### Minimum direct gaps of crystals that contain potassium

Below are calculated minimum direct gaps for 9 crystals that contain potassium. Method: TASK, program: GPAW. The geometries used here were relaxed with r2SCAN first. The mean atomic mass is simply taken from each formula and isn't part of the calculated results.

```
crystal          structure  minimum direct gap (eV)  mean atomic mass (u)
Rb2KInF6             Fm-3m                     8.58                  43.9
K2Se          antifluorite                     4.84                  52.4
K2Te          antifluorite                     4.75                  68.6
K2SnCl6             P2_1/c                     4.11                  45.5
KMgSb               P4/nmm                     2.89                  61.7
KIrS2                P-3m1                     2.08                  73.9
K2PtBr6              Fm-3m                     1.72                  83.6
KFeSe2                C2/c                     1.67                  63.2
KSnI3     cubic perovskite                     0.85                 107.7
```

As a rule, though with exceptions, the mean atomic mass is lower where the minimum direct gap is larger. This does not hold for K2Te and KMgSb, though: the minimum direct gap of K2Te is larger (4.75 eV compared with 2.89 eV), yet its mean atomic mass is higher than that of KMgSb (68.6 u compared with 61.7 u). Rb2KInF6 has the largest minimum direct gap in the table at 8.58 eV, and KSnI3 the smallest at 0.85 eV.